Crystals that contain arsenic: maximum zone-centre phonon frequency without LO shift, mean nearest-neighbour distance and minimum optical phonon frequency

Calculations with PBEsol in VASP gave maximum zone-centre phonon frequency without LO shift, mean nearest-neighbour distance and minimum optical phonon frequency for 13 crystals that contain arsenic. The results are listed below.

```
crystal,structure,"max. phonon at Γ, no LO shift (cm⁻¹)",mean nearest-neighbour distance (Å),min. optical phonon at Γ (cm⁻¹)
Ca2AuAs,Heusler,195,3.10,64.2
Ga2BiAs,P-4m2,223,2.56,42.8
Ga4InSb3As2,I-4m2,243,2.57,33.4
Ga5Sb4As,R3m,247,2.58,33.9
Ga3Sb2As,Imm2,251,2.52,49.0
GaIn4As4P,I-4m2,306,2.56,40.2
TiWAs2,Imm2,341,2.54,139.7
Ga5As2P3,R3m,371,2.38,51.8
Al6As5P,Pm,414,2.43,65.0
GaSb5As2N4,P31m,559,2.18,37.3
Al2BSbAs2,I-4m2,559,2.36,56.2
Al3B2As3P2,Imm2,629,2.22,64.6
Li2AuAsO4,P-42m,744,1.87,-109.7
```

The mean nearest-neighbour distance is largest for Ca2AuAs (3.10 Å) and smallest for Li2AuAsO4 (1.87 Å). Crystals with a larger mean nearest-neighbour distance mostly have a lower maximum zone-centre phonon frequency without LO shift. Ga5Sb4As and Ga2BiAs break the trend. The mean nearest-neighbour distance is larger for Ga5Sb4As (2.58 Å) than for Ga2BiAs (2.56 Å). The maximum zone-centre phonon frequency without LO shift is higher for Ga5Sb4As (247 cm⁻¹) than for Ga2BiAs (223 cm⁻¹). The table gives the phonon frequencies. Imaginary frequencies are written as negative numbers. Where one occurs, the structure is not stable as given. Whether all these crystals can be made is not shown by this kind of calculation. Some are known only on paper.